For 14 iodine-doped crystals that contain sulfur, the table gives the substitution energy, maximum gap near the Fermi level and change in volume per atom. The calculations used r2SCAN as implemented in the unnamed plane-wave code.

```
crystal	crystal structure	defect	substitution energy (eV)	max. gap near the Fermi level (eV)	change in volume (%)
Pb3SeS2	I4/mmm	I-doped, cell of 30 atoms	0.976	0.760	2.2
Y4Te4SeS	Imm2	I-doped, cell of 30 atoms	0.312	1.242	0.2
InS	Pnnm	I-doped, cell of 32 atoms	1.424	1.231	1.0
Sb4Te4SeS	P1	I-doped, cell of 30 atoms	0.095	0.763	2.7
Zn5Be2Se3S4	R3m	I-doped, cell of 42 atoms	3.011	2.069	1.3
Ga2TeS2	I4_1md	I-doped, cell of 30 atoms	1.220	1.970	1.8
Zn4Cd2Te3S3	Cm	I-doped, cell of 36 atoms	0.986	1.007	1.3
ZnHgSeS	Pmm2	I-doped, cell of 32 atoms	0.950	0.467	3.0
NaCrS2	R-3m	I-doped, cell of 28 atoms	1.948	1.401	4.0
Cd5Te2SeS2	R3m	I-doped, cell of 30 atoms	1.021	0.572	3.9
Mg4ZnHgSe2S4	Cm	I-doped, cell of 24 atoms	2.066	1.464	4.6
Cd8Se3S5	P3m1	I-doped, cell of 48 atoms	1.300	1.050	2.4
Cu3AsS4	Pmn2_1	I-doped, cell of 32 atoms	1.190	1.050	3.7
Zn3SeS2	P3m1	I-doped, cell of 48 atoms	2.639	1.931	1.8
```

The highest substitution energy in the table is that of I-doped Zn5Be2Se3S4, 3.011 eV. The lowest is that of I-doped Sb4Te4SeS, 0.095 eV. The maximum gap near the Fermi level tends to be larger in crystals whose substitution energy is higher.

For I-doped Cd5Te2SeS2 and I-doped Y4Te4SeS the order is not as expected. I-doped Cd5Te2SeS2 has a higher substitution energy (1.021 eV against 0.312 eV) and a smaller maximum gap near the Fermi level (0.572 eV against 1.242 eV). The mean substitution energy is 0.727 eV over the 5 crystals that contain tellurium and 1.723 eV over the remaining ones.